The table below lists the mean nearest-neighbour distance and density of 16 crystals that contain titanium, calculated with MACE-MPA-0 in MACE. No calculation is behind the mean atomic mass. It is fixed by the formula.

| crystal | mean atomic mass (u) | mean nearest-neighbour distance (Å) | density (g/cm³) |
|---|---|---|---|
| TiIn (R-3m) | 81 | 3.01 | 6.792 |
| TiNb3 (P2/m) | 82 | 2.83 | 7.547 |
| TiAl2Rh (P4/mmm) | 51 | 2.74 | 5.723 |
| Ti2NbMo3 (Cmmm) | 79 | 2.70 | 8.093 |
| Ti2AlCo (P4/mmm) | 45 | 2.68 | 5.230 |
| TiCuPt (half-Heusler) | 102 | 2.51 | 10.396 |
| HfTi3Si8 (Imm2) | 46 | 2.51 | 5.113 |
| Ti3Co2NiSi3 (Amm2) | 45 | 2.42 | 5.723 |
| TiNbN2 (P4/mmm) | 42 | 2.17 | 6.815 |
| TiBiO3 (P4mm) | 61 | 2.05 | 7.766 |
| TiCrCN (R3m) | 31 | 2.02 | 5.972 |
| La2Ti2O7 (Cmc2_1) | 44 | 1.98 | 5.644 |
| Hf2TiVO8 (P2) | 49 | 1.96 | 6.249 |
| TiO2 (P2_1/c) | 27 | 1.92 | 4.434 |
| TiCO4 (Cmmm) | 21 | 1.75 | 3.999 |
| TiSiCO6 (P2) | 20 | 1.51 | 2.499 |

Of all entries, TiIn has the largest mean nearest-neighbour distance at 3.01 Å, while TiSiCO6 has the smallest at 1.51 Å. By and large, mean nearest-neighbour distance increases along with mean atomic mass across these crystals. Compare TiBiO3 with Ti2AlCo. The mean atomic mass of TiBiO3 is higher (61 u against 45 u), yet its mean nearest-neighbour distance (2.05 Å) is smaller than that of Ti2AlCo (2.68 Å). Likewise, Hf2TiVO8 shows a higher mean atomic mass than TiNbN2 (49 u vs. 42 u), while its mean nearest-neighbour distance is smaller (1.96 Å vs. 2.17 Å).